The distance to the site's neighbours, substitution energy and change in volume per atom listed here for 12 lead-doped crystals are calculated values (PET-OMAD-S, UPET).

<table>
<tr><th>crystal</th><th>crystal structure</th><th>defect</th><th>mean distance to neighbours (Å)</th><th>substitution energy (eV)</th><th>change in volume (%)</th></tr>
<tr><td>AuSb2</td><td>Pa-3</td><td>Pb-doped, cell of 24 atoms</td><td>2.8777</td><td>0.088</td><td>0.43</td></tr>
<tr><td>Mg2Cd</td><td>Cmcm</td><td>Pb-doped, cell of 36 atoms</td><td>3.1874</td><td>0.292</td><td>1.47</td></tr>
<tr><td>GaInSb2</td><td>R3m</td><td>Pb-doped, cell of 28 atoms</td><td>2.8842</td><td>0.698</td><td>0.86</td></tr>
<tr><td>ZrHfN2</td><td>R-3m</td><td>Pb-doped, cell of 28 atoms</td><td>2.4616</td><td>6.600</td><td>3.18</td></tr>
<tr><td>SrSi2</td><td>P4_132</td><td>Pb-doped, cell of 24 atoms</td><td>2.6676</td><td>0.933</td><td>3.69</td></tr>
<tr><td>In3Ni2</td><td>P-3m1</td><td>Pb-doped, cell of 30 atoms</td><td>2.9403</td><td>0.726</td><td>0.85</td></tr>
<tr><td>Al2In2Sb3As</td><td>R3m</td><td>Pb-doped, cell of 32 atoms</td><td>2.8718</td><td>0.764</td><td>0.68</td></tr>
<tr><td>La2Sb</td><td>I4/mmm</td><td>Pb-doped, cell of 30 atoms</td><td>3.4082</td><td>1.192</td><td>0.45</td></tr>
<tr><td>K2AgBiSb2</td><td>P-4m2</td><td>Pb-doped, cell of 24 atoms</td><td>3.0465</td><td>−0.135</td><td>−0.39</td></tr>
<tr><td>Hf2SiAs3</td><td>P-4m2</td><td>Pb-doped, cell of 24 atoms</td><td>2.7854</td><td>2.366</td><td>2.65</td></tr>
<tr><td>TaNb2C3</td><td>Immm</td><td>Pb-doped, +2% biaxial strain in the (001) plane, cell of 30 atoms</td><td>2.3435</td><td>7.184</td><td>1.27</td></tr>
<tr><td>ScTaC2</td><td>R-3m</td><td>Pb-doped, cell of 28 atoms</td><td>2.3717</td><td>7.691</td><td>2.63</td></tr>
</table>

Pb-doped ScTaC2 has the highest substitution energy in the table (7.691 eV), and Pb-doped K2AgBiSb2 has the lowest substitution energy (−0.135 eV). On the whole, the substitution energy is lower for crystals whose distance to the site's neighbours is larger. The tendency fails for Pb-doped La2Sb compared with Pb-doped AuSb2. Its distance to the site's neighbours is larger (3.4082 Å against 2.8777 Å), but its substitution energy is higher (1.192 eV against 0.088 eV). All defects are neutral. Defect energies refer to exchange of atoms with the pure elements.